Calculated elastic constant C13, lattice parameter c and heat capacity at 300 K of crystals of space group P4/nmm that contain selenium

The table lists the elastic constant C13, lattice parameter c and heat capacity at 300 K of 7 crystals of space group P4/nmm that contain selenium, calculated with PBEsol in Quantum ESPRESSO 7.5.

| crystal | C13 (GPa) | c (Å) | isobaric heat capacity at 300 K (J/(K·mol of atoms)) |
|---|---|---|---|
| CsLiSe | 14 | 7.8260 | 24.3 |
| RbLiSe | 16 | 7.4328 | 24.2 |
| KLiSe | 18 | 7.1698 | 23.9 |
| NaLiSe | 20 | 6.7952 | 23.6 |
| TiSiSe | 73 | 7.8387 | 22.3 |
| ZrSiSe | 81 | 8.2938 | 22.8 |
| HfSiSe | 86 | 8.2966 | 23.0 |

The highest heat capacity at 300 K belongs to CsLiSe, at 24.3 J/(K·mol of atoms). The lowest heat capacity at 300 K belongs to TiSiSe, at 22.3 J/(K·mol of atoms). In most cases, the elastic constant C13 is lower where the heat capacity at 300 K is higher. Compare HfSiSe and TiSiSe: heat capacity at 300 K 23.0 J/(K·mol of atoms) against 22.3 J/(K·mol of atoms), elastic constant C13 86 GPa against 73 GPa. Despite the higher heat capacity at 300 K, HfSiSe has the higher elastic constant C13. Down the group, in the series NaLiSe 23.6 J/(K·mol of atoms), KLiSe 23.9 J/(K·mol of atoms), RbLiSe 24.2 J/(K·mol of atoms), CsLiSe 24.3 J/(K·mol of atoms), the heat capacity at 300 K increases step by step.